Below are the ionisation energy, electron affinity and minimum direct gap of 15 films that contain zinc. All values were calculated with PBEsol using VASP.

| crystal | crystal structure | film | ionisation energy (eV) | electron affinity (eV) | minimum direct gap (eV) |
|---|---|---|---|---|---|
| K4ZnAsP(11-20) | R3m | 11.3 Å | 2.805 | 2.213 | 0.611 |
| ZnBeS2(11-20) | R3m | 7.2 Å | 6.294 | 3.250 | 3.329 |
| Zn3AsP5(001) | – | 14 Å, As at the surface | 4.790 | 3.460 | 1.697 |
| Zn5TeS4(100) | I-4m2 | 7.8 Å | 5.057 | 3.633 | 1.424 |
| Zn3TeSe2(110) | – | 12 Å, Te at the surface | 5.066 | 3.700 | 1.366 |
| Zn3SeS2(11-20) | P3m1 | 5.8 Å | 5.874 | 3.702 | 2.287 |
| Zn5TeSe2S2(100) | Imm2 | 6.0 Å | 5.174 | 3.768 | 1.441 |
| Zn3Hg2S5(11-20) | R3m | 3.9 Å | 5.889 | 3.847 | 2.042 |
| HfZnO3(11-20) | R3c | 10.6 Å | 6.770 | 3.877 | 2.930 |
| ZnInAgTe3(010) | Cm | 8.9 Å | 5.070 | 3.888 | 1.183 |
| ZnSe(10-10) | – | 10 Å, Se at the surface | 5.647 | 3.948 | 1.699 |
| HgZnTe2(11-20) | R3m | 6.7 Å | 5.077 | 4.003 | 1.074 |
| Zn2HgTe2Se(100) | Imm2 | 8.6 Å | 5.203 | 4.078 | 1.125 |
| ZnGeAsP(11-20) | R3m | 3.9 Å | 5.468 | 4.355 | 1.288 |
| ZnGeO3(11-20) | R-3 | 10.0 Å | 7.333 | 5.474 | 1.859 |

The table shows a tendency for a higher ionisation energy to go along with a larger minimum direct gap. Not every pair follows this. For Zn2HgTe2Se(100), the ionisation energy is higher than for Zn3AsP5(001) (5.203 eV against 4.790 eV), but the minimum direct gap is smaller (1.125 eV against 1.697 eV). Averaged over the 6 crystals that contain tellurium, the minimum direct gap is 1.269 eV. For the rest it is 1.971 eV. The largest minimum direct gap in the table belongs to ZnBeS2(11-20) (3.329 eV), the smallest to K4ZnAsP(11-20) (0.611 eV).